Set out below are the minimum direct gap and electron affinity of 7 films that contain nitrogen. Every value was calculated with VASP, using PBE. All structures had been relaxed beforehand at the LDA level.

\begin{tabular}{lrrrr}
\hline
crystal & crystal structure & film & minimum direct gap (eV) & electron affinity (eV) \\
\hline
TaNO(001) & P2\_1/c & 7.6 Å & 1.891 & 5.0 \\
Ge2SiN4(010) & P2\_1/m & 7.5 Å & 1.017 & 4.8 \\
InN(10-10) & wurtzite & 9.1 Å & 0.305 & 4.7 \\
GaInN2(11-20) & – & 8 Å, In at the surface & 0.819 & 4.5 \\
B6AsP2N3(10-10) & P31m & 13.0 Å & 0.300 & 4.0 \\
ScInN2(010) & Pmmn & 9.0 Å & 2.014 & 2.5 \\
YScAlN3(11-20) & P3m1 & 9.5 Å & 1.252 & 2.2 \\
\hline
\end{tabular}

No crystal in the table exceeds ScInN2(010) in minimum direct gap (2.014 eV), and none falls below B6AsP2N3(10-10) (0.300 eV). One looks in vain here for a systematic link between the electron affinity and the minimum direct gap.